The table lists the effective hole mass and formation energy of 12 crystals of three elements, calculated with PBEsol in VASP.

\begin{tabular}{lrr}
\hline
crystal & hole mass (mₑ) & formation energy (eV/atom) \\
\hline
BaPb3F8 (Pm-3m) & 3.582 & -2.750 \\
TaSbO5 (Pmc2\_1) & 2.000 & -2.100 \\
Mg3Al2S6 (R3) & 1.886 & -1.238 \\
CeZr3O8 (Pm-3m) & 1.519 & -3.498 \\
Zr4SO7 (Pmm2) & 1.143 & -3.194 \\
TiAl2Ru (F-43m) & 0.618 & -0.560 \\
Hf2SiN4 (Imma) & 0.576 & -1.350 \\
ScAgSe2 (P2\_12\_12\_1) & 0.469 & -1.077 \\
B4P3N (P6\_3mc) & 0.330 & -0.392 \\
AlInP2 (F-43m) & 0.265 & -0.365 \\
Al6Sb5P (Pm) & 0.192 & -0.153 \\
Al5In2Sb7 (I-4m2) & 0.128 & -0.092 \\
\hline
\end{tabular}

The highest formation energy in the table belongs to Al5In2Sb7 (−0.092 eV/atom), the lowest formation energy to CeZr3O8 (−3.498 eV/atom). Formation energy and effective hole mass are negatively correlated in this set: crystals whose formation energy is higher mostly have a smaller effective hole mass. This does not apply to every pair. BaPb3F8 has a higher formation energy than CeZr3O8 (−2.750 eV/atom and −3.498 eV/atom) and nevertheless a larger effective hole mass (3.582 mₑ and 1.519 mₑ). The tendency is also not followed by TaSbO5 relative to Zr4SO7. The formation energy is higher for TaSbO5 (−2.100 eV/atom) than for Zr4SO7 (−3.194 eV/atom), whereas the effective hole mass is larger for TaSbO5 (2.000 mₑ) than for Zr4SO7 (1.143 mₑ).